Computed values of shear modulus, elastic constant C33 and Fermi velocity for crystals of space group R3m

The following values of shear modulus, elastic constant C33 and Fermi velocity were computed for 7 crystals of space group R3m. All calculations were performed with PBEsol in the unnamed code.

```json
[
  {"crystal": "TaWC", "shear modulus (GPa)": 97.43, "C33 (GPa)": 517.16, "mean Fermi velocity (×10⁵ m/s)": 5.17},
  {"crystal": "TaSiC2", "shear modulus (GPa)": 92.83, "C33 (GPa)": 400.39, "mean Fermi velocity (×10⁵ m/s)": 3.73},
  {"crystal": "ZrTiSi", "shear modulus (GPa)": 34.20, "C33 (GPa)": 168.40, "mean Fermi velocity (×10⁵ m/s)": 2.40},
  {"crystal": "InBAsN", "shear modulus (GPa)": 65.94, "C33 (GPa)": 294.05, "mean Fermi velocity (×10⁵ m/s)": 9.92},
  {"crystal": "ZrTiGe", "shear modulus (GPa)": 32.61, "C33 (GPa)": 167.32, "mean Fermi velocity (×10⁵ m/s)": 2.22},
  {"crystal": "HfTaC", "shear modulus (GPa)": 56.36, "C33 (GPa)": 336.35, "mean Fermi velocity (×10⁵ m/s)": 4.17},
  {"crystal": "Ti2GaN", "shear modulus (GPa)": 117.75, "C33 (GPa)": 310.71, "mean Fermi velocity (×10⁵ m/s)": 3.40}
]
```

The shear modulus and the elastic constant C33 are seen to rise together in most cases, so that crystals with a higher shear modulus tend to show a higher elastic constant C33. Exceptions do occur. For Ti2GaN, a shear modulus of 117.75 GPa is found together with an elastic constant C33 of 310.71 GPa, and for TaSiC2, a shear modulus of 92.83 GPa together with an elastic constant C33 of 400.39 GPa. Thus Ti2GaN has the higher shear modulus, but its elastic constant C33 is lower. A mean elastic constant C33 of 417.97 GPa is obtained for the 3 crystals that contain tantalum, and one of 235.12 GPa for the rest.